## Crystals that contain tellurium: formation energy, effective hole mass, longitudinal speed of sound and bulk modulus

The table lists the formation energy, effective hole mass, longitudinal speed of sound and bulk modulus of 13 crystals that contain tellurium, calculated with PBEsol in GPAW 26.7.0.

```
crystal     structure  formation energy (eV/atom)  hole mass (mₑ)  longitudinal speed of sound (km/s)  bulk modulus (GPa)
InTlTe5           I-4                       -0.11             0.2                               2.390                20.0
Cd5Te4Se          R3m                       -0.41             0.1                               3.288                43.8
Mg4TeSe3         P3m1                       -1.10             0.5                               4.237                44.2
CuBTe2          I-42d                        0.14             0.2                               4.654                80.5
Zn5HgTe6           Cm                       -0.36             0.2                               3.570                49.6
Zn2TeSe        Pmc2_1                       -0.52             0.2                               4.042                57.5
CsLaTe2          R-3m                       -1.46             0.5                               2.960                26.8
Zn4Te2SeS       P-42m                       -0.53             0.2                               4.194                58.5
Cd4TeSeS2         I-4                       -0.54             0.2                               3.735                54.1
CaTe        rock salt                       -1.65             0.3                               4.090                40.8
Zn4TeSe3        P-43m                       -0.58             0.2                               4.226                61.6
Zn6TeSe3S2       P3m1                       -0.64             0.3                               4.514                65.7
Mg6SiTe2C       Fm-3m                       -0.26             0.2                               5.419                57.2
```

A higher longitudinal speed of sound is mostly accompanied by a higher bulk modulus in this table. Although the longitudinal speed of sound of Mg4TeSe3 (4.237 km/s) is higher than that of Zn2TeSe (4.042 km/s), the bulk modulus of Mg4TeSe3 (44.2 GPa) is lower than that of Zn2TeSe (57.5 GPa). Likewise, the longitudinal speed of sound of CaTe (4.090 km/s) is higher than that of Zn5HgTe6 (3.570 km/s), while the bulk modulus of CaTe (40.8 GPa) is lower than that of Zn5HgTe6 (49.6 GPa). Among the listed crystals, the bulk modulus is highest for CuBTe2 (80.5 GPa) and lowest for InTlTe5 (20.0 GPa).